# Table of effective hole mass, electron affinity and ionisation energy for sheets that contain selenium

Table 1 lists the effective hole mass, electron affinity and ionisation energy of 12 sheets that contain selenium. I calculated all values with r2SCAN+rVV10 in VASP 6.6.1. The crystal structures were relaxed beforehand with r2SCAN+D3(BJ).

| crystal | form | hole mass (mₑ) | electron affinity (eV) | ionisation energy (eV) |
|---|---|---|---|---|
| Ga2SeS | single layer | 3.15 | 3.54 | 6.2 |
| WSeS | single layer | 0.41 | 3.77 | 5.6 |
| W2SeS3 | single layer | 0.41 | 3.85 | 5.7 |
| AgSbP2Se6 | single layer | 0.99 | 3.99 | 5.6 |
| Mo2SeS3 | 2 layers | 0.95 | 4.07 | 5.2 |
| In2TeSe | 2 layers | 2.31 | 4.24 | 5.6 |
| BiSbTe2Se | single layer | 0.67 | 4.39 | 5.3 |
| Hf2Se3S | single layer | 0.21 | 5.04 | 6.0 |
| HfSeS | 3 layers | 0.23 | 5.07 | 6.2 |
| ZrHfSe4 | 2 layers | 0.20 | 5.14 | 5.9 |
| Hf2Sn2Se5S3 | single layer | 0.34 | 5.15 | 6.4 |
| SnSeS | 2 layers | 0.37 | 5.27 | 6.4 |

Crystals with a larger electron affinity tend to have a smaller effective hole mass, although the trend is not strict. I find a departure from this tendency in In2TeSe and WSeS. The electron affinity is 4.24 eV for In2TeSe and 3.77 eV for WSeS, so it is larger for In2TeSe, yet the effective hole mass of In2TeSe, 2.31 mₑ, is larger than the 0.41 mₑ of WSeS. In this set, the effective hole mass is largest for Ga2SeS and smallest for ZrHfSe4, at 3.15 mₑ and 0.20 mₑ respectively.